Results for point defects in crystals that contain gallium: substitution energy, distance to the site's neighbours and change in volume per atom

This table collects calculated substitution energy, distance to the site's neighbours and change in volume per atom for 18 point defects in crystals that contain gallium, obtained with PBEsol in the unnamed code.

| crystal | crystal structure | defect | substitution energy (eV) | mean distance to neighbours (Å) | change in volume (%) |
|---|---|---|---|---|---|
| Ga2PN | P3m1 | Te-doped, cell of 36 atoms | 1.496 | 2.5426 | 2.984 |
| Ga3In2AsN4 | P1 | Sn-doped, cell of 30 atoms | 1.560 | 2.1326 | 2.566 |
| GaCuSe2 | I-42d | Te-doped, cell of 32 atoms | 2.850 | 2.8256 | 1.884 |
| GaCo | CsCl type | Cd-doped, cell of 32 atoms | 1.485 | 2.5563 | 1.568 |
| ZnGa2SiAs4 | I-42m | In-doped, cell of 40 atoms | 0.385 | 2.5934 | 1.135 |
| Y2ScGaN4 | R3m | Sn-doped, cell of 32 atoms | 0.465 | 2.2461 | 1.113 |
| AlGaIn3Sb5 | R3m | Pb-doped, cell of 40 atoms | 0.874 | 2.9188 | 1.046 |
| Th2GaH4 | I4/mcm | Sn-doped, cell of 42 atoms | -0.351 | 3.1665 | 0.979 |
| Ga3Sn | Cm | Cd-doped, cell of 32 atoms | 0.157 | 2.8762 | 0.826 |
| Ga4InAs5 | R3m | Hg-doped, cell of 40 atoms | 1.311 | 2.5834 | 0.710 |
| GaP | zinc blende | W-doped, cell of 32 atoms | 3.057 | 2.3259 | 0.284 |
| AlGa2InO6 | Cm | Co-doped, cell of 30 atoms | 3.364 | 1.8573 | 0.129 |
| Al4Ga2Sb5As | P3m1 | Si-doped, cell of 48 atoms | 1.188 | 2.6203 | 0.126 |
| Al2Ga4Sb5As | P3m1 | Sn-doped, cell of 48 atoms | 0.876 | 2.6195 | -0.011 |
| GaInSb2 | Cm | Zn-doped, cell of 32 atoms | 0.165 | 2.8585 | -0.348 |
| GaInO3 | P6_3/mmc | Ni-doped, cell of 40 atoms | 3.779 | 1.9087 | -0.462 |
| Ga3Pt2 | P-3m1 | Ni-doped, cell of 30 atoms | 0.606 | 2.6338 | -1.270 |
| GaAlSb2 | I-42d | B-doped, cell of 40 atoms | 1.650 | 2.3354 | -2.359 |

Of all entries, Sn-doped Th2GaH4 has the largest distance to the site's neighbours, 3.1665 Å, and Co-doped AlGa2InO6 the smallest, 1.8573 Å. In this table, the substitution energy tends to fall as the distance to the site's neighbours rises. Te-doped GaCuSe2 has a larger distance to the site's neighbours than Sn-doped Y2ScGaN4 (2.8256 Å against 2.2461 Å), yet its substitution energy is higher: 2.850 eV against 0.465 eV. Te-doped GaCuSe2 and Cd-doped Ga3Sn have nearly the same distance to the site's neighbours, 2.8256 Å and 2.8762 Å, but clearly different substitution energy: 2.850 eV against 0.157 eV.